For this numerical experiment the density, band gap and lattice parameter c of 10 crystals of space group Cmmm that contain oxygen were calculated with optB88-vdW, using SIESTA, and the results are collected in the following table.

<table>
<tr><th>crystal</th><th>density (g/cm³)</th><th>band gap (eV)</th><th>c (Å)</th></tr>
<tr><td>LiNb2O5</td><td>4.58</td><td>0.00</td><td>3.927</td></tr>
<tr><td>Zn2PbO4</td><td>7.20</td><td>0.00</td><td>3.421</td></tr>
<tr><td>LaTaO4</td><td>7.07</td><td>2.23</td><td>3.321</td></tr>
<tr><td>YTaO4</td><td>6.88</td><td>2.54</td><td>3.247</td></tr>
<tr><td>IrRuO4</td><td>9.18</td><td>0.00</td><td>3.170</td></tr>
<tr><td>ZrTiO4</td><td>4.75</td><td>2.02</td><td>3.141</td></tr>
<tr><td>ScTaO4</td><td>6.66</td><td>2.42</td><td>3.141</td></tr>
<tr><td>Zn2GeO4</td><td>5.82</td><td>0.73</td><td>3.120</td></tr>
<tr><td>TaAlO4</td><td>7.10</td><td>1.82</td><td>3.014</td></tr>
<tr><td>HfSiO4</td><td>7.20</td><td>1.79</td><td>2.989</td></tr>
</table>

The calculated lattice parameter c reaches its largest value for LiNb2O5, namely 3.927 Å, and its smallest for HfSiO4, namely 2.989 Å. No evident connection between the lattice parameter c and the band gap can be read from the table. For ScTaO4 the lattice parameter c is 3.141 Å and for Zn2GeO4 it is 3.120 Å, so the two hardly differ, yet the band gap amounts to 2.42 eV in the first case and 0.73 eV in the second.